# Table of distance to the site's neighbours and change in volume per atom for point defects in crystals that contain zirconium

For 14 point defects in crystals that contain zirconium I computed distance to the site's neighbours and change in volume per atom at the PET-OMat-S level in UPET. The table gives the values.

| crystal | crystal structure | defect | mean distance to neighbours (Å) | change in volume (%) |
|---|---|---|---|---|
| Zr2Ge2PCl | P4mm | Sn-doped, cell of 24 atoms | 2.83 | 1.96 |
| ZrTi3O8 | Cmmm | Bi-doped, cell of 24 atoms | 2.22 | 5.66 |
| ZrMn4Al8 | I4/mmm | 12.5% Ga | 2.86 | 0.26 |
| Zr3HfO8 | I-42m | 16.7% Bi | 2.22 | 2.95 |
| Zr4NbN5 | C2/m | 6.67% O | 2.39 | 0.18 |
| Zr2TiNiSi4 | Pm | 25% Ga | 2.70 | 2.62 |
| ZrHf2Ti2N5 | I4/mmm | 4% O | 2.32 | 0.08 |
| Zr2SnC | P6_3/mmc | 12.5% Ge | 3.22 | −0.99 |
| ZrSiO4 | I4_1/a | Ta-doped, cell of 24 atoms | 2.17 | −1.55 |
| ZrSi5N8 | I-4 | V-doped, cell of 28 atoms | 1.89 | 0.36 |
| Zr5Ge3 | P6_3/mcm | Sb-doped, cell of 32 atoms | 3.03 | 1.11 |
| ZrV2 | I4_1/amd | Hf-doped, −1.2% biaxial strain in the (001) plane, cell of 24 atoms | 3.06 | −0.22 |
| Zr3TiO8 | P-43m | 12.5% N | 1.90 | 0.93 |
| ZrTiC2 | R-3m | 7.14% P | 2.44 | 3.18 |

Comparing the distance to the site's neighbours with the change in volume per atom, I find no consistent pattern.